We calculated the lattice parameter a, formation energy and density of 17 crystals with the Heusler structure that contain germanium with SevenNet-l3i5, using SevenNet. The results are summarized in the table.

| crystal | a (Å) | formation energy (eV/atom) | density (g/cm³) |
|---|---|---|---|
| FeCo2Ge | 5.73 | −0.2330 | 8.675 |
| Co2ReGe | 5.86 | 0.1216 | 12.443 |
| LiPd2Ge | 6.09 | −0.6165 | 8.602 |
| Ni2RuGe | 5.88 | 0.0503 | 9.522 |
| ZnAg2Ge | 6.57 | 0.1094 | 8.270 |
| LiAg2Ge | 6.44 | −0.1589 | 7.342 |
| CdAg2Ge | 6.78 | 0.0907 | 8.536 |
| Co2NiGe | 5.70 | −0.1390 | 8.940 |
| Co2PtGe | 5.90 | −0.0938 | 12.493 |
| CrCo2Ge | 5.74 | −0.1574 | 8.529 |
| Ru2SiGe | 5.97 | −0.4118 | 9.443 |
| Zr2TiGe | 4.81 | −0.3001 | 6.382 |
| LiPt2Ge | 6.10 | −0.5479 | 13.759 |
| Co2PdGe | 5.89 | −0.0571 | 9.660 |
| MnCo2Ge | 5.73 | −0.2832 | 8.645 |
| CuPd2Ge | 6.12 | −0.3484 | 10.096 |
| ZnCo2Ge | 5.74 | −0.1697 | 8.969 |

Among these crystals, CdAg2Ge has the largest lattice parameter a (6.78 Å) and Zr2TiGe the smallest (4.81 Å). The lattice parameter a does not follow the formation energy in any clear way across this set. The mean lattice parameter a is 6.60 Å among the 3 crystals that contain silver and 5.80 Å among those that do not.